Single layers: energy above the bulk and mean nearest-neighbour distance

The unnamed code was used to calculate energy above the bulk and mean nearest-neighbour distance at the r2SCAN+D3(BJ) level for 11 single layers, and the table reports the values obtained.

\begin{tabular}{lrr}
\hline
crystal & energy above the bulk (J/m²) & mean nearest-neighbour distance (Å) \\
\hline
FeSn2C6N6 & 0.34 & 1.343 \\
TaWMoS6 & 0.48 & 2.411 \\
W2TeS3 & 0.47 & 2.454 \\
AlIn3Se4 & 0.33 & 2.534 \\
Ta2PdSe5 & 0.40 & 2.547 \\
TiSe2 & 0.38 & 2.549 \\
In4TeSeS2 & 0.23 & 2.583 \\
GeSn2Se5S & 0.30 & 2.584 \\
ZrTaSn2Se8 & 0.32 & 2.646 \\
Sb4Te3Se2S & 0.31 & 2.872 \\
InSbTe2Se & 0.33 & 2.922 \\
\hline
\end{tabular}

The highest energy above the bulk in the table belongs to TaWMoS6 (0.48 J/m²), the lowest to In4TeSeS2 (0.23 J/m²). In general, where the mean nearest-neighbour distance is larger, the energy above the bulk is lower. Compare InSbTe2Se (mean nearest-neighbour distance 2.922 Å, energy above the bulk 0.33 J/m²) with In4TeSeS2 (mean nearest-neighbour distance 2.583 Å, energy above the bulk 0.23 J/m²). Here the crystal with the larger mean nearest-neighbour distance has the higher energy above the bulk. Ta2PdSe5 and In4TeSeS2 have nearly the same mean nearest-neighbour distance (2.547 Å and 2.583 Å) but clearly different energies above the bulk (0.40 J/m² and 0.23 J/m²). Splitting the table into the 8 crystals that contain selenium and the remainder gives mean energies above the bulk of 0.33 J/m² and 0.43 J/m², respectively.